### Band gap and density computed for crystals that contain potassium

The table lists the band gap and density of 8 crystals that contain potassium. All values were calculated with PBE in SIESTA.

| crystal | structure | band gap (eV) | density (g/cm³) |
|---|---|---|---|
| KFeNiAs2 | I-4m2 | 0.00 | 5.1 |
| K2GaAuI6 | P4/mmm | 0.00 | 4.6 |
| KMnSb | P4/nmm | 0.80 | 4.1 |
| KCdCO3F | P-6m2 | 1.85 | 3.7 |
| K2Be2SbAs | P-6m2 | 0.64 | 3.2 |
| K2SnCl6 | P4/mnc | 2.32 | 2.7 |
| K2Be2AsP | P-6m2 | 0.86 | 2.6 |
| K2LiScCl6 | Fm-3m | 3.69 | 2.2 |

In most cases, a larger band gap goes with a lower density. One exception concerns KMnSb and K2Be2SbAs. Of the two, KMnSb has the larger band gap, at 0.80 eV compared with 0.64 eV. Its density of 4.1 g/cm³ is nevertheless higher than the 3.2 g/cm³ found for K2Be2SbAs. A mean band gap of 0.50 eV is found for the 3 crystals that contain arsenic. The other crystals give a mean of 1.73 eV.

Calculated with PBE, volumes are usually a little too large. Densities come out slightly too low in consequence. The calculations do not establish that all of these crystals can be made. Several exist only as theoretical structures.